**Formation energies across crystals of space group I4mm**

For 16 crystals of space group I4mm, formation energies were calculated with PBE in CP2K 2026.2 and are tabulated below. Mean atomic masses derive from the chemical formulas, not from the calculations.

| crystal | formation energy (eV/atom) | mean atomic mass (u) |
|---|---|---|
| SrCaRuO4 | -2.076 | 41.82 |
| Ca3BiPO7 | -2.023 | 39.35 |
| BaCaRuO4 | -2.007 | 48.92 |
| SrTiCuO4 | -2.003 | 37.58 |
| Zr3Hf3TiN7 | -1.834 | 68.22 |
| BaSrPtO4 | -1.805 | 69.15 |
| LaInPdO4 | -1.643 | 60.59 |
| Zr3Hf4C3N4 | -1.534 | 77.12 |
| TiCuPbO4 | -1.470 | 54.66 |
| Zr2Ta3C2N3 | -1.078 | 79.13 |
| Hf4Mo3C3N4 | -0.851 | 78.13 |
| LaNi2SiSn | -0.577 | 80.62 |
| HfTaWC3 | -0.560 | 96.55 |
| MgSn4Te4Se | -0.391 | 108.85 |
| PtMoGe | -0.044 | 121.22 |
| NiCuRu | 0.167 | 74.44 |

NiCuRu has the highest formation energy (0.167 eV/atom), SrCaRuO4 the lowest (-2.076 eV/atom). Mean atomic mass and formation energy tend to increase together across the table. Counter to this, the formation energy of LaNi2SiSn (-0.577 eV/atom) is lower than that of NiCuRu (0.167 eV/atom), although LaNi2SiSn has the higher mean atomic mass (80.62 u against 74.44 u). A further exception is BaSrPtO4: its mean atomic mass is higher than that of TiCuPbO4 (69.15 u vs. 54.66 u), yet its formation energy is lower (-1.805 eV/atom vs. -1.470 eV/atom). The 7 crystals that contain oxygen have a mean formation energy of -1.861 eV/atom, against -0.745 eV/atom for the rest.

These calculations leave open whether all crystals can be made, and some are known only on paper.